Table of degree of spin polarisation near the Fermi level, density of states near the Fermi level and net spin moment per atom for crystals of space group P6_3/mmc

This table covers 15 crystals of space group P6_3/mmc. Its columns hold the degree of spin polarisation near the Fermi level, density of states near the Fermi level and net spin moment per atom, which we obtain from PBE calculations in FLEUR. PBEsol supplies the relaxed structures on which these calculations rest. The formula fixes the mean atomic mass, so no calculation enters it.

| crystal | degree of spin polarisation (%) | DOS within 0.2 eV of the Fermi level (states/eV per atom) | mean atomic mass (u) | net moment per atom (μB) |
|---|---|---|---|---|
| MnInO3 | 9 | 0.166 | 43.6 | 0.75 |
| NiAgO2 | 71 | 0.544 | 49.6 | 0.22 |
| CsTiBr3 | 87 | 0.557 | 84.1 | 0.25 |
| Co3W | 8 | 0.735 | 90.2 | 0.18 |
| MnCoGe | 6 | 0.751 | 62.2 | 0.94 |
| Fe2Pb | 63 | 0.932 | 106.3 | 1.54 |
| Fe2Ge | 36 | 0.950 | 61.4 | 1.20 |
| Zr2VC | 42 | 0.982 | 61.4 | 0.28 |
| NiO | 12 | 1.095 | 37.3 | 0.62 |
| GaCo3 | 77 | 1.274 | 61.6 | 0.96 |
| KSmO2 | 95 | 1.297 | 55.4 | 1.24 |
| Co3Ru | 26 | 1.313 | 69.5 | 0.77 |
| LiTi2 | 2 | 1.475 | 34.2 | 0.40 |
| NiPd3 | 67 | 1.858 | 94.5 | 0.48 |
| Ni3Pd | 83 | 1.926 | 70.6 | 0.58 |

In this table, the net spin moment per atom and the density of states near the Fermi level show no clear relation. The net spin moment per atom ranges from 0.18 μB for Co3W to 1.54 μB for Fe2Pb.